The following table contains calculated values of net spin moments per atom for 8 crystals of the Cu3Au type that contain nickel. The calculations were carried out in VASP with r2SCAN. Before these calculations, the crystal structures had been relaxed with PBEsol. Unlike the other values, the mean atomic mass is not a calculated result. It is taken from the formula.

```
crystal	net moment per atom (μB)	mean atomic mass (u)
AlNi3	0.22	51
Fe3Ni	2.17	57
MnNi3	1.37	58
FeNi3	1.30	58
Co3Ni	1.54	59
ZnNi3	0.36	60
GaNi3	0.23	61
NiPt3	0.39	161
```

The largest net spin moment per atom in the table is found for Fe3Ni (2.17 μB), and the smallest net spin moment per atom for AlNi3 (0.22 μB). From these values, no clear connection between net spin moment per atom and mean atomic mass can be drawn.